### Calculated mean nearest-neighbour distance and density of crystals of space group Cmcm that contain carbon

Listed: mean nearest-neighbour distance and density of 9 crystals of space group Cmcm that contain carbon, computed with r2SCAN in the unnamed plane-wave code. Mean atomic masses are taken from the formulas, not from the calculations.

| crystal | mean nearest-neighbour distance (Å) | mean atomic mass (u) | density (g/cm³) |
|---|---|---|---|
| Hf3CN2 | 2.2641 | 96 | 13.4 |
| Hf3AlC | 2.3947 | 115 | 11.0 |
| NbV2C | 2.2461 | 52 | 7.3 |
| NiC | 1.6838 | 35 | 7.2 |
| NbC | 2.1710 | 52 | 7.0 |
| ZrV2C | 2.2790 | 51 | 6.6 |
| TiV2C | 2.2166 | 40 | 5.9 |
| AgC2N3 | 1.3330 | 29 | 3.4 |
| C | 1.5241 | 12 | 3.3 |

The largest mean nearest-neighbour distance is found for Hf3AlC (2.3947 Å), the smallest for AgC2N3 (1.3330 Å). A tendency is seen: as the mean atomic mass rises, the mean nearest-neighbour distance mostly rises with it. Against this trend, the mean nearest-neighbour distance of NbV2C (2.2461 Å) is smaller than that of ZrV2C (2.2790 Å), even though the mean atomic mass of NbV2C (52 u) is higher than that of ZrV2C (51 u).